Computed band gaps of crystals that contain tellurium

Collected below are the band gaps of 15 crystals that contain tellurium, obtained from HSE06@PBE calculations carried out with GPAW. Before these calculations, all structures were relaxed with LDA. Only the mean atomic mass is independent of the calculations. It is obtained from the formula of each crystal.

```json
[
  {"crystal": "Na2Te", "structure": "P6_3/mmc", "mean atomic mass (u)": 57.9, "band gap (eV)": 1.92},
  {"crystal": "Zn2Cd4Te4SeS", "structure": "C2", "mean atomic mass (u)": 100.2, "band gap (eV)": 1.48},
  {"crystal": "Zn4TeSe2S", "structure": "Amm2", "mean atomic mass (u)": 72.4, "band gap (eV)": 1.68},
  {"crystal": "MoTeO6", "structure": "P4/mmm", "mean atomic mass (u)": 39.9, "band gap (eV)": 2.07},
  {"crystal": "Y2Te2S", "structure": "P-6m2", "mean atomic mass (u)": 93.0, "band gap (eV)": 1.50},
  {"crystal": "Mg5HgTe6", "structure": "P3m1", "mean atomic mass (u)": 90.6, "band gap (eV)": 1.70},
  {"crystal": "Cd4TeS3", "structure": "P-43m", "mean atomic mass (u)": 84.2, "band gap (eV)": 1.58},
  {"crystal": "BaTe", "structure": "rock salt", "mean atomic mass (u)": 132.5, "band gap (eV)": 2.12},
  {"crystal": "Rb2Zn3TeN2", "structure": "P6/mmm", "mean atomic mass (u)": 65.3, "band gap (eV)": 1.46},
  {"crystal": "Pb3TeSe2", "structure": "C2/m", "mean atomic mass (u)": 151.2, "band gap (eV)": 0.49},
  {"crystal": "Cs2Te", "structure": "P6_3/mmc", "mean atomic mass (u)": 131.1, "band gap (eV)": 2.81},
  {"crystal": "MgZnCd2Te4", "structure": "I-4", "mean atomic mass (u)": 103.1, "band gap (eV)": 2.14},
  {"crystal": "AlAgTe2", "structure": "I-42d", "mean atomic mass (u)": 97.5, "band gap (eV)": 2.15},
  {"crystal": "KTlTeCl6", "structure": "P4/nmm", "mean atomic mass (u)": 64.9, "band gap (eV)": 3.01},
  {"crystal": "Cd3HgTe4", "structure": "P-43m", "mean atomic mass (u)": 131.0, "band gap (eV)": 1.16}
]
```

The largest band gap in the table, 3.01 eV, belongs to KTlTeCl6, whereas Pb3TeSe2 has the smallest, 0.49 eV. In this set, knowing the band gap of a crystal says little about its mean atomic mass. The 3 crystals that contain selenium have a mean band gap of 1.22 eV, compared with 1.97 eV for the rest.